**Calculated formation energy, density and lattice parameter a of crystals with the fluorite structure**

The following table contains calculated values of the formation energy, density and lattice parameter a for 9 crystals with the fluorite structure. The calculations were carried out in SIESTA with vdW-DF-C09. The mean atomic mass is included for reference. It is obtained from the formula, not from the calculations.

```
crystal  formation energy (eV/atom)  density (g/cm³)   a (Å)  mean atomic mass (u)
HfO2                         -3.777             10.9  5.0430                  70.2
ZrO2                         -3.734              6.3  5.0773                  41.1
TiO2                         -3.170              4.8  4.7886                  26.6
SnO2                         -1.629              7.4  5.1385                  50.2
PtSi2                        -0.402              8.5  5.8157                  83.8
NiSi2                        -0.370              4.8  5.4267                  38.3
PdSi2                        -0.183              5.5  5.8112                  54.2
CaSi2                         0.357              2.3  6.5732                  32.1
NiCu2                         0.596              7.9  5.3962                  61.9
```

Of the crystals listed, NiCu2 has the highest formation energy, at 0.596 eV/atom, and HfO2 the lowest, at -3.777 eV/atom. For most entries, a higher formation energy is accompanied by a larger lattice parameter a. NiCu2 and PtSi2 run against this tendency. Although NiCu2 has the higher formation energy (0.596 eV/atom, compared with -0.402 eV/atom for PtSi2), its lattice parameter a of 5.3962 Å is smaller than the 5.8157 Å of PtSi2.